**Mean nearest-neighbour distance and density across crystals that contain antimony, computed values**

The values in the table are computed ones: the mean nearest-neighbour distance and density of 15 crystals that contain antimony, from CHGNet 0.3.0 runs in the chgnet package. We list the mean atomic mass as well, but it is fixed by the formula and not computed in these runs.

| crystal | structure | mean atomic mass (u) | mean nearest-neighbour distance (Å) | density (g/cm³) |
|---|---|---|---|---|
| AlB4SbAs4 | Cm | 49.2 | 2.142 | 4.906 |
| GaAlSb2 | Pm | 85.1 | 2.682 | 4.734 |
| Ta3SbN4O4 | Cm | 65.4 | 1.955 | 7.796 |
| ScNiSb | half-Heusler | 75.1 | 2.654 | 6.499 |
| KSbO3 | R-3 | 41.8 | 2.142 | 4.313 |
| Li2NbSbO6 | R3 | 32.5 | 1.988 | 4.943 |
| Li3Sb | Fm-3m | 35.6 | 2.843 | 3.348 |
| BSb | zinc blende | 66.3 | 2.285 | 5.996 |
| GdPtSb | half-Heusler | 158.0 | 2.885 | 10.652 |
| TaFeSb | half-Heusler | 119.5 | 2.595 | 11.068 |
| GeSb2Te4 | I-4m2 | 118.1 | 3.006 | 6.049 |
| GaIn2Sb2N | I-4m2 | 92.8 | 2.476 | 5.900 |
| Ba2LaSbO6 | R-3 | 63.1 | 2.221 | 6.309 |
| Al8Sb4AsP3 | R3m | 54.4 | 2.458 | 3.627 |
| AlSbO4 | P-42_1m | 35.5 | 1.912 | 5.493 |

The mean nearest-neighbour distance and the mean atomic mass broadly move together here. Where the mean nearest-neighbour distance is larger, the mean atomic mass is mostly higher too. Compare Li3Sb with BSb. Although Li3Sb has a larger mean nearest-neighbour distance (2.843 Å versus 2.285 Å), its mean atomic mass is lower (35.6 u versus 66.3 u).